What follows is a table of 16 films with (101) faces with their electron affinity, ionisation energy and mean nearest-neighbour distance. None of the values is measured. All were calculated at the PBEsol level using VASP.

```
crystal         crystal structure                     film  electron affinity (eV)  ionisation energy (eV)  mean nearest-neighbour distance (Å)
ZrGeO4(101)                I4_1/a                    4.4 Å                   3.765                    7.06                                 1.80
TiO2(101)                I4_1/amd                   10.5 Å                   5.037                    7.53                                 1.86
Ti2SO3(101)                     –   10 Å, S at the surface                   5.680                    7.20                                 1.90
Ti2SeO3(101)                    –  10 Å, Se at the surface                   5.498                    6.37                                 1.93
HfO2(101)                P4_2/nmc                   11.7 Å                   2.658                    6.83                                 2.06
Sc2BiBrO4(101)                  –    7 Å, O at the surface                   2.615                    5.44                                 2.09
Hf3S2O4(101)                    –    9 Å, S at the surface                   4.713                    7.01                                 2.24
Bi2SeO2(101)               I4/mmm                    3.7 Å                   3.439                    5.14                                 2.28
PtS(101)                 P4_2/mmc                   18.1 Å                   4.959                    5.40                                 2.28
Bi2TeO2(101)               I4/mmm                    7.6 Å                   3.196                    4.14                                 2.36
Nd2TeO2(101)               I4/mmm                    3.8 Å                   2.981                    3.03                                 2.36
LaBiSe2O(101)              P4/nmm                    7.9 Å                   4.199                    4.24                                 2.52
BaRu2As2(101)              I4/mmm                    3.9 Å                   4.270                    4.32                                 2.59
GaTlTe2(101)               I4/mcm                    7.9 Å                   3.924                    4.77                                 2.74
NaInTe2(101)               I4/mcm                    5.4 Å                   3.080                    4.30                                 2.89
NaMgSb(101)                P4/nmm                   11.8 Å                   4.148                    4.67                                 2.94
```

The largest mean nearest-neighbour distance in the table belongs to NaMgSb(101), at 2.94 Å, and the smallest to ZrGeO4(101), at 1.80 Å. There is an inverse tendency here: a larger mean nearest-neighbour distance usually comes with a lower ionisation energy. NaMgSb(101) does not fit this tendency: its mean nearest-neighbour distance is larger than that of Nd2TeO2(101) (2.94 Å against 2.36 Å), yet its ionisation energy is higher (4.67 eV against 3.03 eV). A close match in mean nearest-neighbour distance does not guarantee one in ionisation energy. Hf3S2O4(101) and Bi2SeO2(101), at 2.24 Å and 2.28 Å, have ionisation energies of 7.01 eV and 5.14 eV.